## Computed mean nearest-neighbour distance, band gap and electron affinity across films that contain oxygen

The table covers 6 films that contain oxygen. Each row gives mean nearest-neighbour distance, band gap and electron affinity as calculated with PBEsol, using VASP.

```
crystal         crystal structure                     film  mean nearest-neighbour distance (Å)  band gap (eV)  electron affinity (eV)
CaMoO4(001)                I4_1/a                    5.7 Å                                 1.86            3.6                   3.727
ZrHfO4(100)                  P2_1                   15.1 Å                                 2.06            3.5                   3.635
TiSnO4(100)                 I-4m2                    7.7 Å                                 1.92            2.7                   4.414
Sr2HfSnO6(100)               I4/m                   11.4 Å                                 2.11            2.7                   3.385
SnO2(001)                   Fd-3m                   11.2 Å                                 2.08            1.1                   5.245
Mg2Cd3O5(001)                   –  12 Å, Mg at the surface                                 2.20            0.6                   4.438
```

Of all the crystals here, Mg2Cd3O5(001) comes out with the largest mean nearest-neighbour distance (2.20 Å), while CaMoO4(001) has the smallest (1.86 Å). I see a tendency for the band gap to be smaller in crystals whose mean nearest-neighbour distance is larger. Against this tendency, ZrHfO4(100) has a larger mean nearest-neighbour distance than TiSnO4(100) (2.06 Å against 1.92 Å) and yet a larger band gap (3.5 eV against 2.7 eV).